The table lists work function, surface energy and net spin moment per atom for 9 films that contain germanium. All values were calculated with PBEsol in Quantum ESPRESSO.

```
crystal          crystal structure    film  work function (eV)  surface energy (J/m²)  net moment per atom (μB)
LaCoAgGe2(100)               I-4m2   8.4 Å                3.62                  1.240                       0.2
LaCoCuGe2(100)               I-4m2   6.2 Å                3.75                  1.458                       0.0
CrAl2FeGe2(001)              P-4m2  17.2 Å                4.49                  1.527                       0.5
CrGe(001)                    P2_13   4.7 Å                4.54                  1.420                       0.0
MnAlGe(001)                 P4/nmm  17.5 Å                4.66                  1.470                       0.7
MnNi2Ge(110)               Heusler   6.1 Å                4.67                  1.609                       1.1
Co2NiGe(110)               Heusler   4.0 Å                4.77                  1.948                       0.8
FeCo2Ge(110)               Heusler   6.0 Å                4.86                  1.959                       1.3
Co5Si3Ge2(101)              P4/mmm  10.8 Å                4.86                  1.522                       0.1
```

The surface energy of LaCoCuGe2(100) (1.458 J/m²) is close to that of MnAlGe(001) (1.470 J/m²). Their net spin moment per atom, however, is 0.0 μB and 0.7 μB respectively. Where the surface energy is higher, the net spin moment per atom is usually larger as well. Compare LaCoCuGe2(100) (surface energy 1.458 J/m², net spin moment per atom 0.0 μB) with LaCoAgGe2(100) (surface energy 1.240 J/m², net spin moment per atom 0.2 μB). LaCoCuGe2(100) has the higher surface energy, yet the smaller net spin moment per atom.